Calculated effective electron mass and band gap are given for 7 crystals that contain magnesium. The calculations were done with PBE+D3 in GPAW 26.7.0.

\begin{tabular}{lrr}
\hline
crystal & electron mass (mₑ) & band gap (eV) \\
\hline
MgZnAsI (P3m1) & 0.2 & 0.428 \\
MgZnPI (P3m1) & 0.2 & 0.823 \\
MgGa3InCdO8 (R3m) & 0.2 & 1.846 \\
Mg2TeS (R3m) & 0.2 & 1.536 \\
Mg3ZnSe4 (P4/mmm) & 0.2 & 0.337 \\
Mg2Ga3InO8 (R-3m) & 0.3 & 2.575 \\
CsKMg2F6 (Fm-3m) & 0.5 & 6.697 \\
\hline
\end{tabular}

Crystals with a larger effective electron mass mostly have a larger band gap as well. This is a tendency, not a strict rule. If only the 3 crystals that contain zinc are taken, the mean band gap is 0.529 eV. For the others, the mean is 3.163 eV. Calculations of this kind do not show whether all of these crystals can be made. Some of them exist only on paper.